Single layers and their calculated minimum direct gap, electron affinity and ionisation energy

For 10 single layers, the minimum direct gap, electron affinity and ionisation energy given here were obtained from rSCAN calculations carried out with VASP. Each structure entered these calculations after a prior relaxation with PBEsol.

| crystal | minimum direct gap (eV) | electron affinity (eV) | ionisation energy (eV) |
|---|---|---|---|
| BiCl3 | 3.86 | 4.21 | 8.050 |
| GaS | 3.10 | 3.57 | 6.585 |
| PtSnS4 | 2.02 | 4.94 | 6.423 |
| As2O3 | 4.61 | 1.82 | 6.400 |
| Hf3Se2S4 | 1.33 | 5.09 | 6.230 |
| As2S3 | 2.51 | 3.80 | 6.056 |
| GaIn2Te3 | 1.91 | 3.74 | 5.649 |
| As2Se3 | 1.90 | 3.81 | 5.454 |
| WMoTe4 | 1.27 | 3.68 | 4.952 |
| As2Te3 | 1.16 | 3.71 | 4.628 |

The minimum direct gap and the ionisation energy tend to rise together: where the minimum direct gap is larger, the ionisation energy is mostly higher too. The tendency does not hold for every pair. As2O3 has the larger minimum direct gap (4.61 eV against 3.10 eV for GaS), yet its ionisation energy of 6.400 eV is lower than that of GaS, at 6.585 eV.